Below are the density of states near the Fermi level, maximum atomic spin moment and Fermi velocity of 14 crystals of two elements, each obtained from an LDA calculation in Quantum ESPRESSO. The crystal structures were relaxed beforehand with PBE.

| crystal | structure | DOS within 0.2 eV of the Fermi level (states/eV per atom) | max. spin moment of an atom (μB) | mean Fermi velocity (×10⁵ m/s) |
|---|---|---|---|---|
| Ni2Pd | P-3m1 | 1.8 | 0.8 | 2.43 |
| MnAu2 | I4/mmm | 0.3 | 3.8 | 7.44 |
| TiIn | WC type | 1.6 | 0.0 | 2.41 |
| Mn2Ni | I4/mmm | 1.7 | 0.0 | 2.25 |
| AlFe | CsCl type | 1.1 | 0.7 | 3.09 |
| NiPt | P4/mmm | 1.6 | 0.7 | 3.06 |
| Co2Ir | I4/mmm | 1.4 | 1.6 | 3.03 |
| Co2Cu | I4/mmm | 1.0 | 1.6 | 3.27 |
| Fe3Si | Fm-3m | 0.8 | 2.5 | 2.39 |
| MnO | rock salt | 0.5 | 3.9 | 3.89 |
| FePd3 | Cu3Au type | 1.0 | 3.3 | 2.80 |
| Fe2Ni | I4/mmm | 0.8 | 2.5 | 3.50 |
| CoPt | C2/m | 1.0 | 1.9 | 3.14 |
| TiAl | WC type | 1.3 | 0.0 | 2.90 |

A higher density of states near the Fermi level mostly goes with a smaller maximum atomic spin moment in this table. Ni2Pd has a higher density of states near the Fermi level than TiAl (1.8 states/eV per atom against 1.3 states/eV per atom). Its maximum atomic spin moment is nevertheless larger: 0.8 μB against 0.0 μB.